I calculated the band gap, formation energy and mean nearest-neighbour distance of 18 crystals of space group C2 that contain silicon with PBE, using VASP, and the values are collected in the table below. The mean atomic mass is not something I calculated. It follows directly from the formula.

```
crystal,band gap (eV),mean atomic mass (u),formation energy (eV/atom),mean nearest-neighbour distance (Å)
ZrNbSi2Ge2,0.0,64,-0.4747,2.66
Hf3WSi2,0.0,129,-0.5690,2.65
HfTiSi2Ge2,0.0,71,-0.4408,2.64
HfNbSi2Ge2,0.0,79,-0.4337,2.64
HfTiSi3Ge,0.0,64,-0.4683,2.62
TiNbSi2Ge2,0.0,57,-0.4412,2.60
Nb3WSi2,0.0,86,-0.4721,2.59
ZrHf7Si8,0.0,98,-0.8279,2.57
CuAuSi4Sn4,0.0,85,0.1556,2.57
Si4Ge6SnPb,0.0,73,0.1266,2.49
Co4SiGe7,0.0,64,-0.1753,2.44
Si3Ge,0.0,39,0.1698,2.38
Si2Se3S,2.5,54,-0.4697,2.24
Zr3Si3N8,1.6,34,-1.1393,1.81
ZrSi2O6,5.2,27,-2.9530,1.67
WSi3O8,1.2,33,-2.4266,1.65
TiSi3O8,4.3,22,-2.8558,1.64
SiSn2CO8,2.4,34,-1.6039,1.60
```

As far as I can see, band gap tends to drop as mean nearest-neighbour distance rises in this set. One case that goes against this is Si2Se3S and WSi3O8: Si2Se3S has the larger mean nearest-neighbour distance of the two (2.24 Å against 1.65 Å), yet its band gap of 2.5 eV is larger than the 1.2 eV of WSi3O8. ZrSi2O6 is another exception: its mean nearest-neighbour distance is larger than that of SiSn2CO8 (1.67 Å against 1.60 Å), yet its band gap is larger (5.2 eV against 2.4 eV). I don't see a consistent direction for the mean nearest-neighbour distance down the group: TiNbSi2Ge2 2.60 Å, ZrNbSi2Ge2 2.66 Å, HfNbSi2Ge2 2.64 Å.